Crystals of three elements: effective hole mass, formation energy and minimum direct gap

GPAW 26.7.0 calculations at the PBEsol level provide the effective hole mass, formation energy and minimum direct gap listed here for 6 crystals of three elements. Mean atomic masses in the table follow from the formulas and are not results of the calculations.

```
crystal,mean atomic mass (u),hole mass (mₑ),formation energy (eV/atom),minimum direct gap (eV)
RbPb2I5 (I4/mcm),141.8,0.90,-1.05,1.9
BaZrS3 (Pnma),64.9,0.44,-1.90,0.9
AgNbO3 (cubic perovskite),49.8,1.58,-1.86,1.5
NaSbS3 (R3c),48.2,2.79,-0.33,0.4
GeSn3O8 (C2/m),46.4,1.45,-1.74,0.9
Si2SnO6 (C222),30.1,1.96,-2.27,3.3
```

With 2.79 mₑ, NaSbS3 has the largest effective hole mass listed, while BaZrS3 has the smallest at 0.44 mₑ. As a rule, a larger effective hole mass goes with a lower mean atomic mass in this table, though not in every case. Not every pair follows this. For RbPb2I5, the effective hole mass is larger than for BaZrS3 (0.90 mₑ against 0.44 mₑ), but the mean atomic mass is higher (141.8 u against 64.9 u).